For 16 crystals of four elements, the table lists the elastic constant C13 and longitudinal speed of sound as computed with MACE-MPA-0. I ran all calculations in MACE.

```
crystal              C13 (GPa)  longitudinal speed of sound (km/s)
CuPdSnBi (P3m1)          52.68                                 3.2
CsMg4As2P (P4/mmm)        5.39                                 3.5
La3BiCl4O4 (I4mm)        45.55                                 4.0
MgZnCdSe3 (P3m1)         41.72                                 4.2
TiMnSbAs (P3m1)          54.14                                 4.5
AlIn4As3P2 (R3m)         37.72                                 4.5
Zn2PdPtO4 (R-3m)         81.39                                 4.6
Ba3HfPb2O9 (P4/mmm)      65.63                                 5.1
HfSi3PbO9 (P-6c2)        69.76                                 5.6
AlCoRuSn (P4mm)         122.02                                 5.6
SrHf2SnO6 (P4/mmm)       87.66                                 5.9
LaLuAl2O6 (P-3m1)       136.31                                 6.1
Ca2LaRuO6 (R-3)          73.24                                 6.2
ZrTi2TaN4 (P4mm)        156.55                                 7.1
YSc2Ga2N5 (R-3m)         91.26                                 7.2
Zr3NbC2N2 (R-3m)        192.20                                 8.2
```

Crystals with a higher elastic constant C13 tend to have a higher longitudinal speed of sound as well. Compare AlCoRuSn and Ca2LaRuO6. The elastic constant C13 of AlCoRuSn is higher (122.02 GPa against 73.24 GPa), but its longitudinal speed of sound is lower (5.6 km/s against 6.2 km/s), contrary to the tendency.

I find another exception in CuPdSnBi and AlIn4As3P2. With 52.68 GPa against 37.72 GPa, CuPdSnBi has the higher elastic constant C13, but its longitudinal speed of sound is lower than that of AlIn4As3P2, at 3.2 km/s compared with 4.5 km/s. I find a mean longitudinal speed of sound of 7.5 km/s for the 3 crystals that contain nitrogen, and of 4.8 km/s for all others.

The calculations say nothing about whether each of these crystals can be produced, and some have so far only been described on paper.